**Ionisation energy, band gap and electron affinity of films that contain cadmium**

All values of ionisation energy, band gap and electron affinity in this table come from HSE06@PBE calculations performed with GPAW 26.7.0 on 15 films that contain cadmium. Structural relaxation had been carried out separately with PBE, prior to the calculations reported here.

\begin{tabular}{lrrrrr}
\hline
crystal & crystal structure & film & ionisation energy (eV) & band gap (eV) & electron affinity (eV) \\
\hline
MgCdS2(001) & – & 10 Å, Cd at the surface & 5.38 & 1.159 & 4.222 \\
CdHgTeS(11-20) & – & 8 Å, Te at the surface & 5.31 & 1.379 & 3.928 \\
SrCd2P2(0001) & P-3m1 & 7.3 Å & 4.63 & 1.407 & 3.223 \\
Cd2TeS(110) & – & 9 Å, S at the surface & 5.97 & 1.561 & 4.411 \\
CdSe(10-10) & wurtzite & 7.6 Å & 6.29 & 2.051 & 4.235 \\
ZnCd3Te2Se2(010) & Cm & 8.9 Å & 5.98 & 2.091 & 3.887 \\
Cd3Te2Se(010) & Imm2 & 6.9 Å & 5.91 & 2.158 & 3.748 \\
Cd5SeS4(11-20) & R3m & 8.5 Å & 6.58 & 2.389 & 4.187 \\
Cd2SnF6(100) & I4/mmm & 7.9 Å & 6.50 & 2.543 & 3.962 \\
Mg2ZnCdO4(110) & P4mm & 4.4 Å & 6.32 & 2.769 & 3.546 \\
Cd4Te3Se(010) & Cm & 4.6 Å & 6.12 & 2.835 & 3.287 \\
CdPbTeS(11-20) & R3m & 4.3 Å & 5.74 & 2.855 & 2.889 \\
Zn6Cd2TeS7(11-20) & – & 8 Å, Te at the surface & 6.67 & 3.198 & 3.476 \\
Zn2CdS3(100) & I-4m2 & 3.9 Å & 6.72 & 3.391 & 3.326 \\
HfAl2CdO6(11-20) & P-3m1 & 6.8 Å & 6.74 & 3.742 & 2.997 \\
\hline
\end{tabular}

There is a general tendency for the band gap to be larger where the ionisation energy is higher. Compared with CdPbTeS(11-20), CdSe(10-10) has a higher ionisation energy (6.29 eV vs. 5.74 eV) and still a smaller band gap (2.051 eV vs. 2.855 eV), contrary to the trend. Among these crystals, HfAl2CdO6(11-20) has the largest band gap, 3.742 eV, and MgCdS2(001) the smallest band gap, 1.159 eV.